We calculated the elastic constant C11, Young's modulus and formation energy of 6 crystals of space group P-4m2 with WC in SIESTA 5.4.2. The results are collected in the table below.

```json
[
  {"crystal": "TlCuTe2", "C11 (GPa)": 66, "Young's modulus (GPa)": 41.0, "formation energy (eV/atom)": 0.014},
  {"crystal": "TlCuS2", "C11 (GPa)": 101, "Young's modulus (GPa)": 55.1, "formation energy (eV/atom)": -0.245},
  {"crystal": "In4Sb3P", "C11 (GPa)": 82, "Young's modulus (GPa)": 57.5, "formation energy (eV/atom)": -0.068},
  {"crystal": "MgZnCd2O4", "C11 (GPa)": 169, "Young's modulus (GPa)": 61.9, "formation energy (eV/atom)": -1.576},
  {"crystal": "AlInSbP", "C11 (GPa)": 107, "Young's modulus (GPa)": 75.6, "formation energy (eV/atom)": -0.182},
  {"crystal": "Ga3CuP2Se2", "C11 (GPa)": 132, "Young's modulus (GPa)": 95.4, "formation energy (eV/atom)": -0.394}
]
```

As a rule of thumb for this table, the higher the elastic constant C11, the lower the formation energy. Not every pair of crystals follows it. AlInSbP and TlCuS2 do not follow this tendency. AlInSbP has the higher elastic constant C11 (107 GPa against 101 GPa), but its formation energy is higher (-0.182 eV/atom against -0.245 eV/atom). The formation energy is highest for TlCuTe2, at 0.014 eV/atom, and lowest for MgZnCd2O4, at -1.576 eV/atom.